**Calculated net spin moment per atom and band gap on the k-point mesh for crystals of four elements**

What follows is a table of net spin moment per atom and band gap on the k-point mesh for 11 crystals of four elements, computed with PBE+U in VASP 6.6.1. Gaps under 0.1 eV are given as zero.

| crystal | structure | net moment per atom (μB) | gap on the k-point mesh (eV) |
|---|---|---|---|
| CrNi2P2O9 | Iba2 | 0.000 | 0.81 |
| Ba2MnWO6 | Fm-3m | 0.000 | 2.86 |
| LaV2BiO7 | Imma | 0.091 | 0.63 |
| K2CrSi3O9 | P1 | 0.133 | 1.22 |
| BaSr2Cr2O7 | I4/mmm | 0.333 | 0.00 |
| Cs4MnSn2O7 | P-1 | 0.357 | 0.78 |
| Rb2Co3SnF12 | R-3m | 0.500 | 1.98 |
| LaEuGa7Ni | P4mm | 0.704 | 0.00 |
| NaCr4AgO8 | Pmmn | 0.714 | 0.28 |
| Mn6Cu2AgO12 | P-3 | 1.000 | 0.00 |
| EuNi2GeSb | P4/nmm | 1.434 | 0.00 |

There is a tendency for band gap on the k-point mesh and net spin moment per atom to move in opposite directions: where the band gap on the k-point mesh is larger, the net spin moment per atom is usually smaller. Rb2Co3SnF12 goes against this: its band gap on the k-point mesh is larger than that of LaV2BiO7 (1.98 eV against 0.63 eV), yet its net spin moment per atom is larger, 0.500 μB against 0.091 μB.